### Point defects in crystals that contain iridium, calculated maximum shift of a host atom and outward shift of the neighbours

The table below lists the maximum shift of a host atom and outward shift of the neighbours of 14 point defects in crystals that contain iridium, all calculated with PET-OMAD-S in UPET.

```
crystal,crystal structure,defect,max. shift of a host atom (Å),mean outward shift of neighbours (Å)
Cu7Ir,P4/mmm,"Cu vacancy (site 1 of 4), cell of 31 atoms",0.08,0.0
La8Pt5Ir,I-4,"Ir-on-Pt antisite (site 2 of 2), cell of 28 atoms",0.13,-0.1
Al5Cu2AgIr2,Cm,"Al vacancy (next to 2 Ag, 2 Al, 3 Cu and 3 Ir), cell of 29 atoms",0.31,0.0
TiIrSi2,P2_1/m,"Ti-on-Si antisite (6-fold site), cell of 32 atoms",0.14,0.1
IrO2,P4_2/mnm,"Ir vacancy, cell of 23 atoms",0.13,0.1
YIr2,cubic Laves,"Y vacancy, cell of 23 atoms",0.34,0.0
LaIr3B2,P6/mmm,"La vacancy, cell of 35 atoms",0.24,0.0
Ti3IrSi4,Pm,"Si-on-Ir antisite, cell of 32 atoms",0.27,0.0
CaIr2,cubic Laves,"Ir-on-Ca antisite, cell of 24 atoms",0.18,-0.1
PtIrW2,Pmm2,"Pt vacancy, cell of 31 atoms",0.07,0.0
NbIrRu2,P4/mmm,"Ru vacancy, cell of 31 atoms",0.02,0.0
Ir,fcc,"Ir vacancy, cell of 26 atoms",0.02,0.0
Al2CuIr,Pmmm,"Ir vacancy, −3% biaxial strain in the (100) plane, cell of 31 atoms",0.11,-0.1
Li2InIr,F-43m,"In-on-Li antisite (next to 4 Ir and 4 Li), cell of 32 atoms",0.06,0.0
```

No obvious pattern links the outward shift of the neighbours of these crystals to their maximum shift of a host atom.